### Computed values of density and formation energy in crystals that contain aluminium

Each row of the table is one of 9 crystals that contain aluminium. The columns hold density and formation energy. These were obtained from calculations with PBE in CP2K 2026.2. PBE usually gives volumes slightly larger than measured ones. The densities are therefore slightly too low. Calculations of this kind do not establish that a crystal can be made. Some of the crystals here exist only on paper.

| crystal | structure | density (g/cm³) | formation energy (eV/atom) |
|---|---|---|---|
| MnAl | CsCl type | 5.35 | −0.0990 |
| Al9NiAgIr | P4mm | 5.47 | −0.1902 |
| AlIn3SbAs3 | Pmm2 | 4.99 | −0.2450 |
| AlPd2Ir2As | P4mm | 12.10 | −0.2851 |
| TaAl3 | I4/mmm | 6.84 | −0.3162 |
| AlGa2In3As6 | P1 | 4.96 | −0.3182 |
| AlGaSe3 | C2/m | 4.66 | −0.5818 |
| Cs2AlCuCl6 | P4/mmm | 3.38 | −1.4882 |
| K2AlAgCl6 | Fm-3m | 2.69 | −1.5620 |

As a rule, the density is higher in crystals whose formation energy is higher. MnAl and AlPd2Ir2As are an example of an exception. Although the formation energy of MnAl is higher, at −0.0990 eV/atom against −0.2851 eV/atom, its density is lower, at 5.35 g/cm³ against 12.10 g/cm³. Another exception is AlIn3SbAs3 compared with TaAl3. AlIn3SbAs3 has the higher formation energy, at −0.2450 eV/atom against −0.3162 eV/atom. Its density is nonetheless lower, at 4.99 g/cm³ against 6.84 g/cm³. The density ranges from 2.69 g/cm³ for K2AlAgCl6 to 12.10 g/cm³ for AlPd2Ir2As. Consider the 3 crystals that contain arsenic. Their density averages 7.35 g/cm³. The remaining crystals average 4.73 g/cm³.